For 10 films that contain aluminium, the table gives the density of states near the Fermi level and net spin moment per atom as calculated in VASP at the r2SCAN level. These calculations start from structures relaxed with PBEsol.

| crystal | crystal structure | film | DOS within 0.2 eV of the Fermi level (states/eV per atom) | net moment per atom (μB) |
|---|---|---|---|---|
| MnAlGe(100) | P4/nmm | 7.7 Å | 0.364 | 1.0 |
| Al3Co(11-20) | R-3m | 8.4 Å | 0.425 | 0.3 |
| VAl3(100) | I4/mmm | 7.5 Å | 0.461 | 0.2 |
| MnCrAl2Ge2(100) | – | 8 Å, Cr at the surface | 0.510 | 0.9 |
| AlFe2B2(100) | Cmmm | 5.8 Å | 0.535 | 0.7 |
| NbCrAlC(11-20) | P-6m2 | 6.0 Å | 0.537 | 0.5 |
| MnAl(101) | P4/mmm | 8.5 Å | 0.553 | 1.4 |
| AlCoNiRu(110) | F-43m | 8.1 Å | 0.617 | 0.8 |
| Al2Ni9Ge(0001) | P-3m1 | 18.3 Å | 0.654 | 0.2 |
| AlNi3(111) | Cu3Au type | 4.1 Å | 0.696 | 0.3 |

The density of states near the Fermi level is highest for AlNi3(111), at 0.696 states/eV per atom, and lowest for MnAlGe(100), at 0.364 states/eV per atom. The density of states near the Fermi level does not follow the net spin moment per atom in any clear way here. For the 3 entries that contain nickel, the mean density of states near the Fermi level comes to 0.656 states/eV per atom. The other entries average 0.484 states/eV per atom.